Crystals of space group Pmm2 that contain carbon: calculated Fermi velocity, lattice parameter a and lattice parameter b

For 14 crystals of space group Pmm2 that contain carbon, the Fermi velocity, lattice parameter a and lattice parameter b given below were calculated with PBEsol using VASP 6.6.1.

```
crystal,mean Fermi velocity (×10⁵ m/s),a (Å),b (Å)
BC2O,6.2,2.482,2.8737
HfSiC2,6.0,2.632,3.0385
TiSiC2,4.7,2.561,2.9396
TaGeSnC,4.7,3.239,3.7202
NbWSiC,4.0,2.844,2.8642
NbMoC2,3.6,2.835,2.9567
TaNbC2,3.6,2.858,3.0274
NbSiSnC,3.4,2.962,3.0826
HfSiSnC,3.3,3.025,3.1991
TaNbSiC,2.9,2.877,3.0303
TiTaC2,2.8,2.793,3.0159
TiWC2,2.7,2.781,2.9286
TiMoC2,2.6,2.768,2.9331
Ti2CN,2.3,2.666,2.9474
```

The highest Fermi velocity belongs to BC2O, at 6.2 ×10⁵ m/s. The lowest belongs to Ti2CN, at 2.3 ×10⁵ m/s. Knowing the Fermi velocity of a crystal in this table says little about its lattice parameter a.